### Density of states near the Fermi level, density and lattice parameter a for a set of crystals with the rock-salt structure

The table below lists the density of states near the Fermi level, density and lattice parameter a of 10 crystals with the rock-salt structure, calculated with WC in Quantum ESPRESSO.

```json
[
  {"crystal": "TiAs", "DOS within 0.2 eV of the Fermi level (states/eV per atom)": 0.745, "density (g/cm³)": 6.071, "a (Å)": 5.1216},
  {"crystal": "InAs", "DOS within 0.2 eV of the Fermi level (states/eV per atom)": 0.564, "density (g/cm³)": 6.953, "a (Å)": 5.6593},
  {"crystal": "YTe", "DOS within 0.2 eV of the Fermi level (states/eV per atom)": 0.555, "density (g/cm³)": 6.370, "a (Å)": 6.0889},
  {"crystal": "GaSb", "DOS within 0.2 eV of the Fermi level (states/eV per atom)": 0.546, "density (g/cm³)": 6.858, "a (Å)": 5.7028},
  {"crystal": "GaAs", "DOS within 0.2 eV of the Fermi level (states/eV per atom)": 0.541, "density (g/cm³)": 6.394, "a (Å)": 5.3163},
  {"crystal": "GaP", "DOS within 0.2 eV of the Fermi level (states/eV per atom)": 0.526, "density (g/cm³)": 5.045, "a (Å)": 5.0992},
  {"crystal": "YS", "DOS within 0.2 eV of the Fermi level (states/eV per atom)": 0.440, "density (g/cm³)": 4.907, "a (Å)": 5.4709},
  {"crystal": "ZrN", "DOS within 0.2 eV of the Fermi level (states/eV per atom)": 0.332, "density (g/cm³)": 7.367, "a (Å)": 4.5610},
  {"crystal": "BeTe", "DOS within 0.2 eV of the Fermi level (states/eV per atom)": 0.294, "density (g/cm³)": 6.015, "a (Å)": 5.3234},
  {"crystal": "YSb", "DOS within 0.2 eV of the Fermi level (states/eV per atom)": 0.147, "density (g/cm³)": 6.104, "a (Å)": 6.1202}
]
```

- Of all entries, YSb has the lowest density of states near the Fermi level at 0.147 states/eV per atom, and TiAs the highest at 0.745 states/eV per atom.
- In this table, the density and the density of states near the Fermi level show no clear relation to each other.
- Although their densities are close (6.071 g/cm³ for TiAs, 6.015 g/cm³ for BeTe), the densities of states near the Fermi level of TiAs and BeTe differ clearly: 0.745 states/eV per atom against 0.294 states/eV per atom.